### Calculated distance to the site's neighbours and change in volume per atom: iodine-doped crystals

Here 16 iodine-doped crystals are listed with distance to the site's neighbours and change in volume per atom. These values were calculated in SevenNet 0.13.0 with SevenNet-l3i5.

```
crystal	crystal structure	defect	mean distance to neighbours (Å)	change in volume (%)
PbClF	P4/nmm	I-doped, cell of 24 atoms	3.51	5.00
ZrSn3S8	R-3m	I-doped, cell of 48 atoms	3.06	2.03
Mg4TeS3	P3m1	I-doped, cell of 32 atoms	2.87	0.51
Ca6As2Br3Cl3	P-4m2	I-doped, cell of 28 atoms	3.12	2.14
Ga2TeS2	I4_1md	I-doped, cell of 30 atoms	2.70	0.79
Te	P3_121	I-doped, cell of 27 atoms	3.17	1.72
ZnGeCS	I2_12_12_1	I-doped, cell of 32 atoms	2.69	2.63
Li2Se	antifluorite	I-doped, cell of 48 atoms	2.88	1.40
MgTe2	Pa-3	I-doped, cell of 24 atoms	3.04	0.43
Ti5Se4	I4/m	I-doped, cell of 27 atoms	2.84	0.55
ThBaTe4	C2/m	I-doped, cell of 36 atoms	3.31	0.85
LaTe	rock salt	I-doped, cell of 32 atoms	3.31	-0.03
MgTe	wurtzite	I-doped, −0.5% biaxial strain in the (0001) plane, cell of 36 atoms	3.02	0.26
Pb4SeS3	Pmmm	I-doped, cell of 32 atoms	3.23	2.00
BeCdTeSe	P3m1	I-doped, cell of 36 atoms	2.58	1.26
Cd2SeS	P-4m2	I-doped, cell of 24 atoms	2.95	2.19
```

Sorting the table by the distance to the site's neighbours does not bring the changes in volume per atom into any clear order. Of the crystals in the table, I-doped PbClF has the largest distance to the site's neighbours, at 3.51 Å. The smallest distance to the site's neighbours belongs to I-doped BeCdTeSe, at 2.58 Å.